The table reports minimum direct gaps for 12 crystals that contain indium. These values were not measured but calculated, with PBEsol in Quantum ESPRESSO. Prior to these calculations, the structures were relaxed with PBE. The mean atomic mass listed in the table is obtained from the formula alone, not from the calculations.

```
crystal    structure  minimum direct gap (eV)  mean atomic mass (u)
GaIn3P4          R3m                     0.30                 67.26
Ga2In3P5       I-4m2                     0.61                 63.88
GaInN2        Pmc2_1                     0.36                 53.14
AlGa2InP4         Pm                     0.99                 50.64
AlInS3      P6_3/mmc                     0.91                 47.60
GaIn2BN4          Pm                     0.42                 45.78
InGaZnO4         R3m                     1.03                 44.85
YSc2InN4        Pmm2                     0.69                 43.71
Al2InP3       Cmc2_1                     1.77                 43.62
Sc2InN3         Immm                     1.59                 41.13
Sc3InN4         R-3m                     1.62                 38.21
Sc4InN5         R-3m                     1.36                 36.47
```

The minimum direct gap is largest for Al2InP3 (1.77 eV) and smallest for GaIn3P4 (0.30 eV). In most cases, the mean atomic mass is lower where the minimum direct gap is larger. One deviation is seen for Al2InP3 compared with Sc4InN5: the minimum direct gap is larger for Al2InP3 (1.77 eV) than for Sc4InN5 (1.36 eV), whereas the mean atomic mass of Al2InP3 (43.62 u) is higher than that of Sc4InN5 (36.47 u). Averaged over the 6 crystals that contain gallium, the minimum direct gap is 0.62 eV. For the other crystals, the average is 1.32 eV.